## Minimum direct gap and volume per atom of crystals that contain sulfur

For 18 crystals that contain sulfur, the minimum direct gap and volume per atom were calculated with PW91, using SIESTA 5.4.2, and are listed in the table. The column for mean atomic mass needs no calculation, since the formula determines it.

```
crystal        structure  minimum direct gap (eV)  mean atomic mass (u)  volume per atom (Å³)
Mg5Zn3S8             R3m                      1.1                 35.88                  17.8
Mg3SeS2             P3m1                      2.7                 36.00                  24.8
Mg3CdS4             Amm2                      2.5                 39.20                  25.4
MgZn4S5              R3m                      2.3                 44.61                  21.1
NaNbS2          P6_3/mmc                      1.4                 45.00                  18.3
ZnS             wurtzite                      2.3                 48.72                  20.0
Zn5SeS4              R3m                      1.6                 53.41                  20.6
MgCd2S3             P3m1                      1.7                 57.55                  24.8
SrS            rock salt                      3.1                 59.84                  27.9
CdZnS2             P-3m1                      1.0                 60.48                  19.0
Zn4HgS5              R3m                      0.9                 62.24                  21.6
Rb2S        antifluorite                      2.4                 67.67                  39.5
Mg3Hg2SeS4           R3m                      0.5                 68.13                  25.4
MgCdTeS             P3m1                      0.7                 74.09                  30.0
La2S3              P-3m1                      2.2                 74.80                  27.2
Cd5SeS4              R3m                      0.8                 76.93                  26.3
Cd4HgS5              R3m                      0.7                 81.05                  26.3
Pb6Se5S             C2/m                      0.6                139.18                  30.0
```

Of all entries, Mg5Zn3S8 shows the smallest volume per atom, 17.8 Å³, while Rb2S shows the largest, 39.5 Å³. On the whole, the mean atomic mass and the volume per atom rise together: a higher mean atomic mass mostly goes with a larger volume per atom. The trend does not hold for CdZnS2 and Mg3CdS4. Although CdZnS2 has a higher mean atomic mass (60.48 u versus 39.20 u), its volume per atom is smaller, at 19.0 Å³ compared with 25.4 Å³. The same kind of exception appears for Cd4HgS5 and Rb2S. Of the two, Cd4HgS5 has the higher mean atomic mass, 81.05 u against 67.67 u, but its volume per atom is smaller: 26.3 Å³ against 39.5 Å³ for Rb2S. Taking only the 6 crystals that contain zinc, the volume per atom averages 20.0 Å³. The remaining crystals average 27.2 Å³. The crystals SrS and CdZnS2 have nearly the same mean atomic mass (59.84 u and 60.48 u), but clearly different values of the volume per atom: 27.9 Å³ and 19.0 Å³.